Table of volume per atom and density for crystals of space group P-3m1 that contain rhodium

For 6 crystals of space group P-3m1 that contain rhodium, volume per atom and density were calculated with PBE in VASP 6.6.1 and are tabulated below. Mean atomic masses come directly from the formulas, not from the calculations.

| crystal | mean atomic mass (u) | volume per atom (Å³) | density (g/cm³) |
|---|---|---|---|
| Rh2C3 | 48.4 | 10.1 | 7.99 |
| LiRh2 | 70.9 | 13.9 | 8.47 |
| Rh | 102.9 | 14.0 | 12.17 |
| Rh2Ir | 132.7 | 14.2 | 15.49 |
| RhIr2 | 162.5 | 14.5 | 18.64 |
| Nd2RhSb2 | 127.0 | 28.3 | 7.44 |

The density spans from 7.44 g/cm³ for Nd2RhSb2 to 18.64 g/cm³ for RhIr2. Broadly, a crystal with a higher mean atomic mass also has a higher density.

An exception: Nd2RhSb2 has the higher mean atomic mass (127.0 u against 70.9 u for LiRh2) but a lower density (7.44 g/cm³ against 8.47 g/cm³). Nd2RhSb2 has the heavier atoms, yet it is less dense than LiRh2. This is because each atom takes up more room (28.3 Å³ against 13.9 Å³).